For 11 point defects in crystals that contain silicon, the distance to the site's neighbours, substitution energy and change in volume per atom were calculated with MACE-MPA-0 in MACE and are given in the table.

```
crystal	crystal structure	defect	mean distance to neighbours (Å)	substitution energy (eV)	change in volume (%)
Si4Ge3C	Pm	S-doped, cell of 32 atoms	2.5110	-1.59	3.77
V6Ni16Si7	Fm-3m	Sb-doped, cell of 29 atoms	2.3752	2.70	3.70
Si5GeN8	Pm	S-doped, cell of 42 atoms	2.1093	2.79	2.31
Y2Si2O7	C2/m	Al-doped, cell of 33 atoms	1.7637	1.33	1.79
MoSiC2	P3m1	Nb-doped, cell of 32 atoms	2.1379	-0.63	0.91
Ti3TaSi4	Pmmm	Nb-doped, cell of 32 atoms	2.8069	-0.28	0.15
SnGeSiC	P6_3mc	Ga-doped, cell of 32 atoms	2.4413	0.31	-0.30
TiSi2	Fddd	W-doped, cell of 36 atoms	2.6700	0.48	-0.36
WSi2	I4/mmm	Cr-doped, −1.2% biaxial strain in the (001) plane, cell of 27 atoms	2.5693	0.28	-0.36
SiSn	P3m1	P-doped, cell of 24 atoms	2.6175	-0.21	-2.53
Si7Ge	Cm	B-doped, cell of 32 atoms	2.0837	0.71	-2.83
```

The values of change in volume per atom span from 3.77 % for S-doped Si4Ge3C down to -2.83 % for B-doped Si7Ge. The change in volume per atom and the distance to the site's neighbours appear unrelated across these crystals.

Only neutral defects are included. Atoms added or removed are exchanged with the pure elements.